### Computed values: ionisation energy and minimum direct gap of sheets that contain sulfur

Below are 14 sheets that contain sulfur. For each, the ionisation energy and minimum direct gap were calculated. The calculations used PBEsol in SIESTA 5.4.2.

| crystal | ionisation energy (eV) | minimum direct gap (eV) |
|---|---|---|
| InS | 6.427 | 2.0 |
| ZrHfS4 | 6.265 | 1.0 |
| PbS | 4.459 | 1.6 |
| WS2 | 5.763 | 2.0 |
| ZrSn2S6 | 6.436 | 1.3 |
| NbS2Br2 | 5.538 | 1.5 |
| ZrS2 | 6.407 | 1.6 |
| ZrSnS4 | 6.490 | 1.4 |
| ZrPtS4 | 5.959 | 1.1 |
| NbS2I2 | 5.403 | 1.4 |
| Al2SeS | 5.966 | 2.6 |
| GaS | 6.157 | 2.9 |
| Ga2In2TeS3 | 5.359 | 1.3 |
| ZrHf2S6 | 6.254 | 1.1 |

Here the ionisation energy does not follow the minimum direct gap in any clear pattern. For ZrSnS4, the ionisation energy is 6.490 eV. No other crystal here reaches that. At the other end stands PbS, with 4.459 eV. The crystals that contain zirconium number 6. They have a mean ionisation energy of 6.302 eV. For the rest it is 5.634 eV.